### Point defects in crystals that contain germanium: gap between filled and empty levels and defect formation energy

Each row of the table is one of 12 point defects in crystals that contain germanium. The columns hold gap between filled and empty levels and defect formation energy. These were obtained from calculations with PBEsol in Quantum ESPRESSO 7.5.

```
crystal    crystal structure                                             defect  gap between filled and empty levels (eV)  defect formation energy (eV)
MgGeO3                  C2/m                Ge-on-Mg antisite, cell of 30 atoms                                      1.06                           4.4
ZrHfGe2O8                I-4          O vacancy (site 1 of 2), cell of 23 atoms                                      2.73                           4.0
RuGe               CsCl type                Ge-on-Ru antisite, cell of 32 atoms                                      0.00                           3.6
Si11Ge3                  R3m        Si vacancy (site 5 of 11), cell of 41 atoms                                      0.00                           3.1
SiGe3                  P-4m2                       Si vacancy, cell of 31 atoms                                      0.00                           2.8
Si3Ge                     Cm         Si vacancy (site 7 of 9), cell of 23 atoms                                      0.00                           2.5
HfNiGe          half-Heusler                       Ni vacancy, cell of 23 atoms                                      0.12                           1.7
SiGe                    P3m1                  Cu interstitial, cell of 33 atoms                                      0.00                           1.5
GeSn5N8                F-43m         N vacancy (next to 4 Sn), cell of 27 atoms                                      0.00                           1.5
Ge3N4                 P6_3/m                  Li interstitial, cell of 29 atoms                                      0.00                           0.6
Si4Ge5Sn               I-4m2  Sn-on-Si antisite (site 1 of 2), cell of 30 atoms                                      0.10                           0.2
SiGe3O8                   P2  Si-on-Ge antisite (site 3 of 3), cell of 24 atoms                                      2.61                          -3.0
```

The highest defect formation energy in the table is that of the Ge-on-Mg antisite in MgGeO3, 4.4 eV. The lowest is that of the Si-on-Ge antisite in SiGe3O8, -3.0 eV. The defect formation energy does not follow the gap between filled and empty levels in any clear way here.

All defects are treated as neutral. The defect energies assume that atoms are exchanged with the pure elements.